## Ionisation energy, electron affinity and band gap in films that contain nitrogen

This table covers 10 films that contain nitrogen. Its columns hold the ionisation energy, electron affinity and band gap, which we obtain from SCAN calculations in VASP 6.6.1. All structures here are relaxed beforehand with PBEsol.

| crystal | crystal structure | film | ionisation energy (eV) | electron affinity (eV) | band gap (eV) |
|---|---|---|---|---|---|
| Sc3Al2N5(001) | Immm | 15.2 Å | 3.2 | 2.221 | 0.95 |
| Y2ScInN4(110) | P4mm | 11.9 Å | 3.6 | 2.284 | 1.34 |
| CdSiN2(11-20) | R3m | 9.4 Å | 5.1 | 4.576 | 0.57 |
| GeSnN2(010) | Ima2 | 3.8 Å | 5.2 | 4.140 | 1.04 |
| Ga5In3Sb2N10(11-20) | – | 8 Å, Sb at the surface | 5.2 | 3.635 | 1.58 |
| GaInN2(010) | Cm | 8.4 Å | 5.7 | 4.673 | 1.02 |
| CsCNO(100) | Pnma | 11.7 Å | 6.1 | 1.157 | 4.96 |
| Si3N4(0001) | P6_3/m | 5.8 Å | 6.5 | 3.799 | 2.65 |
| BN(10-10) | – | 9 Å, B at the surface | 6.6 | 2.367 | 4.23 |
| NbNO(100) | I4_1md | 7.8 Å | 6.6 | 4.829 | 1.80 |

Where the band gap is larger, the ionisation energy tends to be higher too. Compare CsCNO(100) and NbNO(100). The band gap of CsCNO(100) is larger, 4.96 eV against 1.80 eV, but its ionisation energy is lower: 6.1 eV against 6.6 eV.